For 13 crystals that contain aluminium, we calculated band gap and formation energy with LDA, using CP2K. The results are given in the following table. The mean atomic mass listed in the table is not a calculated result. It follows directly from the chemical formula.

```
crystal,band gap (eV),formation energy (eV/atom),mean atomic mass (u)
Al4CoNi3Si4 (P2_1/m),0.000,-0.464,37.94
Al2Co (P-3m1),0.000,-0.225,37.63
AlIn2AsN2 (P3m1),0.000,-0.269,59.93
AlSbTe2Se (R3m),0.000,-0.338,96.58
Al8CoNi3 (C2/m),0.000,-0.417,37.57
InAlSb2 (Pmn2_1),0.492,-0.134,96.33
Al2SbP (P-4m2),0.594,-0.349,51.67
Al6As3P2N (P31m),0.818,-0.640,38.55
AlInB2N4 (P3m1),0.925,-0.708,27.43
Al4GaAs5 (R3m),1.305,-0.466,55.23
AlGaCu2O4 (P2/m),1.465,-1.929,35.97
Sc2AlInN4 (C2/m),1.511,-1.520,35.97
AlB3N4 (P-43m),3.573,-1.385,14.43
```

Averaged over the 3 crystals that contain cobalt, the band gap is 0.000 eV. For the remaining crystals the average is 1.068 eV. The formation energy and the band gap tend to move in opposite directions: a higher formation energy usually comes with a smaller band gap. Not every pair follows the rule. For InAlSb2 the formation energy is -0.134 eV/atom and for Al4CoNi3Si4 it is -0.464 eV/atom, yet the band gap of InAlSb2 (0.492 eV) is larger than that of Al4CoNi3Si4 (0.000 eV). The same kind of deviation is seen between AlB3N4 and AlGaCu2O4. The formation energy of AlB3N4 is higher than that of AlGaCu2O4 (-1.385 eV/atom and -1.929 eV/atom), and yet the band gap of AlB3N4 is larger, at 3.573 eV against 1.465 eV.